Point defects in crystals that contain arsenic and their outward shift of the neighbours, defect formation energy and maximum shift of a host atom

The calculations cover 8 point defects in crystals that contain arsenic. They were run with PET-OMat-S in UPET. The table collects the resulting outward shift of the neighbours, defect formation energy and maximum shift of a host atom.

| crystal | crystal structure | defect | mean outward shift of neighbours (Å) | defect formation energy (eV) | max. shift of a host atom (Å) |
|---|---|---|---|---|---|
| Al3Ga2AsP4 | Cm | P-on-Al antisite (site 2 of 3), cell of 30 atoms | 0.03 | 2.899 | 0.0 |
| In4SbAsP2 | Pm | P-on-As antisite, cell of 32 atoms | -0.07 | 0.048 | 0.1 |
| Ga4Sb3As | P3m1 | As-on-Sb antisite (site 1 of 3), cell of 32 atoms | -0.12 | -0.286 | 0.2 |
| Tl3AsSe3 | R3m | As-on-Tl antisite, cell of 28 atoms | -0.06 | 1.617 | 0.4 |
| GaAlAs2 | P3m1 | As vacancy (next to 1 Al and 3 Ga), +2.4% biaxial strain in the (0001) plane, cell of 31 atoms | -0.10 | 3.086 | 0.5 |
| In3AsP2 | Pmm2 | In vacancy (site 1 of 4), cell of 23 atoms | -0.19 | 3.742 | 0.5 |
| Ga2InAsP2 | Imm2 | P vacancy, cell of 29 atoms | -0.07 | 2.702 | 0.7 |
| Al6SbAs3P2 | Cm | Al vacancy (site 1 of 4), cell of 35 atoms | 0.01 | 3.939 | 0.8 |

The outward shift of the neighbours does not follow the defect formation energy in any clear way. Neither rises nor falls with the other. The largest outward shift of the neighbours in the table is that of the P-on-Al antisite in Al3Ga2AsP4. The smallest is that of the In vacancy in In3AsP2. Consider the 3 crystals that contain aluminium. Their outward shift of the neighbours averages -0.02 Å. For all other crystals, the average is -0.10 Å. The defects are neutral. Their energies are for atoms exchanged with the pure elements.